The table below lists the Poisson's ratio, Debye temperature and density of 15 crystals of space group C2/m that contain oxygen, all calculated with MACE-MPA-0 in MACE 0.3.16.

```json
[
  {"crystal": "AlB5O", "Poisson's ratio": 0.31, "elastic Debye temperature (K)": 904.0, "density (g/cm³)": 2.683},
  {"crystal": "MgFeS2O8", "Poisson's ratio": 0.25, "elastic Debye temperature (K)": 498.2, "density (g/cm³)": 3.124},
  {"crystal": "Mg4SiGeO8", "Poisson's ratio": 0.27, "elastic Debye temperature (K)": 697.4, "density (g/cm³)": 3.734},
  {"crystal": "Li4MgPbO4", "Poisson's ratio": 0.28, "elastic Debye temperature (K)": 417.4, "density (g/cm³)": 4.419},
  {"crystal": "ZnSiO3", "Poisson's ratio": 0.35, "elastic Debye temperature (K)": 523.9, "density (g/cm³)": 4.750},
  {"crystal": "Y4PIO4", "Poisson's ratio": 0.31, "elastic Debye temperature (K)": 333.1, "density (g/cm³)": 5.127},
  {"crystal": "Ca3PbO4", "Poisson's ratio": 0.25, "elastic Debye temperature (K)": 439.7, "density (g/cm³)": 5.324},
  {"crystal": "Mg2ZnCdO4", "Poisson's ratio": 0.30, "elastic Debye temperature (K)": 520.3, "density (g/cm³)": 5.519},
  {"crystal": "SrRuO3", "Poisson's ratio": 0.43, "elastic Debye temperature (K)": 238.2, "density (g/cm³)": 5.937},
  {"crystal": "GdGa3O6", "Poisson's ratio": 0.30, "elastic Debye temperature (K)": 429.9, "density (g/cm³)": 5.974},
  {"crystal": "HfGa4O8", "Poisson's ratio": 0.31, "elastic Debye temperature (K)": 461.1, "density (g/cm³)": 6.144},
  {"crystal": "In4TeSeO4", "Poisson's ratio": 0.34, "elastic Debye temperature (K)": 252.9, "density (g/cm³)": 6.206},
  {"crystal": "Cd2Ag3BiO6", "Poisson's ratio": 0.38, "elastic Debye temperature (K)": 233.8, "density (g/cm³)": 7.093},
  {"crystal": "GaBiO3", "Poisson's ratio": 0.36, "elastic Debye temperature (K)": 282.9, "density (g/cm³)": 7.253},
  {"crystal": "Mg2ZnHg3O6", "Poisson's ratio": 0.36, "elastic Debye temperature (K)": 259.3, "density (g/cm³)": 7.965}
]
```

Of the crystals in the table, Mg2ZnHg3O6 has the highest density (7.965 g/cm³) and AlB5O the lowest density (2.683 g/cm³). There is a tendency for a higher Debye temperature to go with a lower density. It is a tendency, not a strict rule. The tendency does not hold for Mg2ZnCdO4 and Li4MgPbO4. Although Mg2ZnCdO4 has a higher Debye temperature (520.3 K against 417.4 K), its density (5.519 g/cm³) is higher than that of Li4MgPbO4 (4.419 g/cm³). Likewise, HfGa4O8 has a higher Debye temperature than Y4PIO4 (461.1 K and 333.1 K), but the density of HfGa4O8 is higher than that of Y4PIO4, with 6.144 g/cm³ against 5.127 g/cm³.